# Calculated maximum shift of a host atom, gap between filled and empty levels, outward shift of the neighbours and maximum atomic spin moment for aluminium vacancies

For 16 aluminium vacancies, we calculated the maximum shift of a host atom, gap between filled and empty levels, outward shift of the neighbours and maximum atomic spin moment with r2SCAN in the unnamed plane-wave code, and the results are listed in the table.

\begin{tabular}{lrrrrrr}
\hline
crystal & crystal structure & defect & max. shift of a host atom (Å) & gap between filled and empty levels (eV) & mean outward shift of neighbours (Å) & max. spin moment of an atom (μB) \\
\hline
ScAlN2 & P4/mmm & Al vacancy, cell of 31 atoms & 0.25 & 0.00 & 0.22 & 0.10 \\
Al4CdP4Se & R3m & Al vacancy (site 4 of 4), cell of 39 atoms & 0.29 & 0.00 & 0.18 & 0.17 \\
AlCuO2 & P6\_3/mmc & Al vacancy, −2.4\% biaxial strain in the (0001) plane, cell of 31 atoms & 0.13 & 0.00 & 0.13 & 0.24 \\
AlGa3P2N2 & Cm & Al vacancy, cell of 31 atoms & 0.55 & 0.26 & 0.26 & 0.31 \\
LiAlO2 & R-3m & Al vacancy, cell of 63 atoms & 0.10 & 0.03 & 0.10 & 0.37 \\
YAlO3 & R32 & Al vacancy, cell of 39 atoms & 1.12 & 0.07 & 0.30 & 0.43 \\
ZnAlInO4 & R3m & Al vacancy, cell of 48 atoms & 0.41 & 0.00 & 0.29 & 0.43 \\
AlN & zinc blende & Al vacancy, cell of 53 atoms & 0.21 & 0.30 & 0.21 & 0.48 \\
Al3InO6 & R3 & Al vacancy (site 1 of 3), cell of 39 atoms & 0.48 & 0.23 & 0.22 & 0.49 \\
AlGa3O6 & R3 & Al vacancy, cell of 39 atoms & 0.31 & 0.20 & 0.19 & 0.53 \\
ZnAl3GaCdO8 & R3m & Al vacancy, cell of 27 atoms & 0.26 & 0.00 & 0.19 & 0.54 \\
Ta3Al3N8 & Pm & Al vacancy (site 3 of 3), cell of 41 atoms & 0.42 & 0.33 & 0.24 & 0.57 \\
GaAlN2 & P3m1 & Al vacancy (site 1 of 3), cell of 47 atoms & 0.28 & 0.37 & 0.23 & 0.58 \\
Al3Ga2InN6 & Pm & Al vacancy (site 2 of 3), cell of 23 atoms & 0.29 & 0.24 & 0.25 & 0.60 \\
Al4GaIn7N12 & P3m1 & Al vacancy (site 1 of 2), cell of 23 atoms & 0.37 & 0.50 & 0.35 & 0.62 \\
Al2Ga2SnO8 & C2/m & Al vacancy, cell of 38 atoms & 0.28 & 0.58 & 0.15 & 0.63 \\
\hline
\end{tabular}

You will see that gap between filled and empty levels and maximum atomic spin moment tend to rise together: where the gap between filled and empty levels is larger, the maximum atomic spin moment is mostly larger as well. The tendency does not hold everywhere. Take the Al vacancy in AlGa3P2N2 and the Al vacancy in ZnAl3GaCdO8: the Al vacancy in AlGa3P2N2 has the larger gap between filled and empty levels, 0.26 eV against 0.00 eV, but its maximum atomic spin moment of 0.31 μB is smaller than the 0.54 μB of the Al vacancy in ZnAl3GaCdO8. The mean gap between filled and empty levels is 0.31 eV for the 7 crystals that contain gallium and 0.11 eV for all the others.